For 19 crystals of two elements, volume per atom, density and Fermi velocity as calculated with revTPSS using VASP.

| crystal | volume per atom (Å³) | density (g/cm³) | mean Fermi velocity (×10⁵ m/s) |
|---|---|---|---|
| PtIr (Cmmm) | 14.810 | 21.7 | 5.730 |
| RuW3 (P2/m) | 15.325 | 17.7 | 4.525 |
| IrRu (P4/nmm) | 13.782 | 17.7 | 6.479 |
| MnPt (CsCl type) | 14.680 | 14.1 | 6.493 |
| WAs (I4_1md) | 16.044 | 13.4 | 4.179 |
| RhRu (P4/nmm) | 13.591 | 12.5 | 5.529 |
| NiRh (R-3m) | 12.216 | 11.0 | 3.462 |
| TiRh (P4/mmm) | 14.504 | 8.6 | 3.652 |
| FeCo (CsCl type) | 11.066 | 8.6 | 3.907 |
| SnAs (rock salt) | 23.464 | 6.9 | 14.716 |
| NiO (rock salt) | 9.219 | 6.7 | 2.293 |
| BeCo (CsCl type) | 8.456 | 6.7 | 3.676 |
| BeNi (CsCl type) | 8.605 | 6.5 | 4.495 |
| ScSb (rock salt) | 24.902 | 5.6 | 6.967 |
| Al3Rh (Cu3Au type) | 14.231 | 5.4 | 6.127 |
| NiSi2 (fluorite) | 12.937 | 4.9 | 6.357 |
| AlAs (rock salt) | 18.089 | 4.7 | 7.418 |
| TiS (WC type) | 14.670 | 4.5 | 2.399 |
| Si3Ge (R-3m) | 22.046 | 3.0 | 8.488 |

Of all entries, SnAs has the highest Fermi velocity and NiO the lowest Fermi velocity, with 14.716 ×10⁵ m/s and 2.293 ×10⁵ m/s. Crystals with a larger volume per atom mostly have a higher Fermi velocity. Against the trend, WAs has a larger volume per atom than IrRu, 16.044 Å³ against 13.782 Å³, while its Fermi velocity of 4.179 ×10⁵ m/s is lower than the 6.479 ×10⁵ m/s of IrRu. Crystals that contain arsenic (3 of them) average 8.771 ×10⁵ m/s in Fermi velocity, against 5.036 ×10⁵ m/s for the others.